Listed below are the calculated volume per atom, density, formation energy and band gap of 16 crystals that contain oxygen. The calculations were done with PBEsol in VASP 6.6.1.

| crystal | volume per atom (Å³) | density (g/cm³) | formation energy (eV/atom) | band gap (eV) |
|---|---|---|---|---|
| Bi4INO4 (C2/m) | 18.5 | 9.357 | -0.74 | 0.3 |
| ScTaBO (P-6m2) | 11.9 | 8.794 | -1.27 | 0.0 |
| NbAg2OsO6 (R-3) | 11.6 | 8.541 | -1.29 | 0.0 |
| CdCoO2 (P4/mmm) | 11.3 | 7.444 | -0.62 | 0.0 |
| YIn3O6 (Pm) | 12.5 | 7.046 | -2.08 | 1.4 |
| Sr4ZrHf2SnO12 (P2/m) | 13.5 | 6.832 | -3.20 | 4.1 |
| LaScIn2O6 (R32) | 13.3 | 6.378 | -2.46 | 2.8 |
| La2LuAlO6 (Pm) | 16.3 | 5.883 | -3.41 | 3.3 |
| SrNbO3 (P4/mbm) | 12.9 | 5.881 | -2.98 | 0.0 |
| WMoO6 (Pmm2) | 13.9 | 5.597 | -2.10 | 0.2 |
| NaLaZr2O6 (Pmma) | 13.4 | 5.464 | -3.29 | 3.6 |
| AlBiO4 (P3_121) | 15.3 | 5.416 | -1.54 | 1.2 |
| NaLaTi2O6 (Fm-3m) | 11.5 | 5.108 | -3.12 | 1.8 |
| LiNbAlSbO6 (Pm) | 11.9 | 4.814 | -2.38 | 2.7 |
| Li4TaAlO6 (Amm2) | 10.5 | 4.356 | -2.54 | 3.1 |
| MgSc2O4 (spinel) | 11.9 | 3.558 | -3.38 | 3.8 |

The mean band gap is 2.9 eV for the 4 crystals that contain lanthanum and 1.4 eV for all other entries. Looking down the table, one sees that the band gap mostly runs opposite to the formation energy: crystals with a higher formation energy usually have a smaller band gap. A comparison of YIn3O6 with SrNbO3 runs against this tendency: YIn3O6 has a higher formation energy (-2.08 eV/atom against -2.98 eV/atom), and yet its band gap, 1.4 eV, is larger than the 0.0 eV of SrNbO3. Band gaps calculated with PBEsol are usually smaller than measured ones.